On the shear modulus and mean nearest-neighbour distance of crystals that contain silicon

Set out below are the shear modulus and mean nearest-neighbour distance of 21 crystals that contain silicon. Every value was calculated with UPET, using PET-OMat-S. Whether each of these crystals can be prepared is not something these calculations can establish, and a number of them exist only in theory.

| crystal | structure | shear modulus (GPa) | mean nearest-neighbour distance (Å) |
|---|---|---|---|
| SrNiSi2O6 | C2/c | 63.72 | 1.7618 |
| ZrSi5SnC5 | P3 | 63.32 | 2.0048 |
| Ni3PdIr2Si3 | Amm2 | 77.04 | 2.3315 |
| Ni4Pt3RuSi8 | Pm | 59.46 | 2.3446 |
| CoRu5Si2Ge | Amm2 | 87.85 | 2.3581 |
| Ni4PtSi10 | Immm | 35.68 | 2.3628 |
| CoRu2Si6 | P-3m1 | 38.61 | 2.3760 |
| TiCoRuSi6 | I4mm | 64.92 | 2.4173 |
| Co3SiSn3 | Cm | 40.63 | 2.4176 |
| Si5Sn | I-4m2 | 46.96 | 2.4209 |
| Ta3Co3SiGe2 | P-6 | 85.82 | 2.4421 |
| Zr2VCo3Si3 | Amm2 | 87.07 | 2.4501 |
| V4Si7Ge | C2 | 126.52 | 2.4707 |
| Ru3MoSi4 | P-6m2 | 98.06 | 2.4785 |
| Pd3Pt3Si2Ge | P-6 | 51.76 | 2.4872 |
| Pd3Pt3SiGe2 | P-6 | 45.46 | 2.4977 |
| ZrHfV2Si4 | Pm | 95.02 | 2.5088 |
| LaYRu6Si4 | Pmmm | 70.35 | 2.5679 |
| TaIrSi | half-Heusler | 74.82 | 2.5773 |
| HfTi4Ta2VSi8 | Cmmm | 55.65 | 2.5872 |
| ZrTa7Si8 | Amm2 | 61.26 | 2.6592 |

The shear modulus is highest for V4Si7Ge, with 126.52 GPa, and lowest for Ni4PtSi10, with 35.68 GPa. No evident connection between the mean nearest-neighbour distance and the shear modulus emerges from these values.